**Effective electron mass, volume per atom and density of crystals that contain germanium**

I ran PBEsol calculations in VASP for 16 crystals that contain germanium, and the table collects the resulting effective electron mass, volume per atom and density. The average atomic mass is just a consequence of the composition, so it is not an output of the calculations.

\begin{tabular}{lrrrrr}
\hline
crystal & structure & mean atomic mass (u) & electron mass (mₑ) & volume per atom (Å³) & density (g/cm³) \\
\hline
Mg3SiGe2N6 & P31m & 28 & 0.185 & 11.6 & 3.95 \\
Zn4Si3GeN8 & P1 & 33 & 0.297 & 10.5 & 5.23 \\
Li2GeSnN2O2 & Pc & 33 & 0.337 & 12.0 & 4.60 \\
NaGaGe2O6 & C2/c & 33 & 0.319 & 11.5 & 4.82 \\
Mg4SiGeSn2N8 & P1 & 34 & 0.230 & 12.5 & 4.54 \\
Zr2TiGeO8 & Cm & 36 & 1.629 & 13.0 & 4.60 \\
SiGeSn2O8 & Cmmm & 39 & 0.226 & 10.4 & 6.23 \\
Zr2Hf2SiGe3O16 & P-4m2 & 43 & 0.589 & 11.4 & 6.31 \\
NaLiTa2Ge2O10 & C2 & 44 & 0.635 & 12.5 & 5.80 \\
Ga2In2GeO8 & C2/m & 44 & 0.232 & 12.5 & 5.82 \\
Si3Ge2 & R3m & 46 & 0.283 & 21.0 & 3.62 \\
SrCaHfGeO6 & F-43m & 47 & 0.370 & 12.0 & 6.57 \\
ZnCu2GeS4 & I-4 & 49 & 0.126 & 18.2 & 4.49 \\
HfGeN2O & Cm & 59 & 0.556 & 15.5 & 6.34 \\
Ti2Pt2SiGe & R3m & 98 & 0.535 & 16.9 & 9.59 \\
La3GeI5 & P-1 & 125 & 0.719 & 39.1 & 5.31 \\
\hline
\end{tabular}

The volume per atom is largest for La3GeI5, with 39.1 Å³, and smallest for SiGeSn2O8, with 10.4 Å³. On the whole, the mean atomic mass rises along with the volume per atom: where the volume per atom is larger, the mean atomic mass is usually higher too.

Zr2TiGeO8 and SrCaHfGeO6 are a case where the trend breaks. Although Zr2TiGeO8 has the larger volume per atom, at 13.0 Å³ versus 12.0 Å³, its mean atomic mass is lower, at 36 u versus 47 u. Splitting the table helps here: the 9 crystals that contain oxygen average 12.3 Å³ in volume per atom, the others 18.5 Å³.

Keep in mind that these results say nothing about whether each crystal can be made. Some of them exist only on paper.